### Calculated degree of spin polarisation near the Fermi level and formation energy for crystals of space group I4mm

I calculated the degree of spin polarisation near the Fermi level and formation energy for 12 crystals of space group I4mm with PBE, using GPAW 26.7.0, and put the results in the table below.

```json
[
  {"crystal": "K2OsBrF5", "degree of spin polarisation (%)": 100.00, "formation energy (eV/atom)": -2.017},
  {"crystal": "K2OsBrCl5", "degree of spin polarisation (%)": 99.96, "formation energy (eV/atom)": -1.170},
  {"crystal": "SrMgVO4", "degree of spin polarisation (%)": 84.01, "formation energy (eV/atom)": -2.407},
  {"crystal": "SrCaVO4", "degree of spin polarisation (%)": 83.05, "formation energy (eV/atom)": -2.719},
  {"crystal": "SrVZnO4", "degree of spin polarisation (%)": 78.02, "formation energy (eV/atom)": -2.026},
  {"crystal": "CoNiPt", "degree of spin polarisation (%)": 66.65, "formation energy (eV/atom)": -0.042},
  {"crystal": "AlCoNi", "degree of spin polarisation (%)": 63.93, "formation energy (eV/atom)": -0.287},
  {"crystal": "CoCuPt", "degree of spin polarisation (%)": 60.96, "formation energy (eV/atom)": 0.002},
  {"crystal": "FeCoPt", "degree of spin polarisation (%)": 59.98, "formation energy (eV/atom)": -0.070},
  {"crystal": "NiCuRh", "degree of spin polarisation (%)": 39.50, "formation energy (eV/atom)": 0.073},
  {"crystal": "CuSnO2", "degree of spin polarisation (%)": 8.34, "formation energy (eV/atom)": -0.856},
  {"crystal": "CoCuRu", "degree of spin polarisation (%)": 0.37, "formation energy (eV/atom)": 0.220}
]
```

The degree of spin polarisation near the Fermi level and the formation energy tend to move in opposite directions here. Where the degree of spin polarisation near the Fermi level is higher, the formation energy is usually lower. K2OsBrF5 and SrCaVO4 go against it. The degree of spin polarisation near the Fermi level of K2OsBrF5 is higher than that of SrCaVO4 (100.00 % and 83.05 %), but the formation energy of K2OsBrF5 is higher: -2.017 eV/atom compared with -2.719 eV/atom. The same thing happens with CoNiPt and CuSnO2. The degree of spin polarisation near the Fermi level of CoNiPt is higher than that of CuSnO2 (66.65 % vs. 8.34 %), yet its formation energy is higher (-0.042 eV/atom vs. -0.856 eV/atom).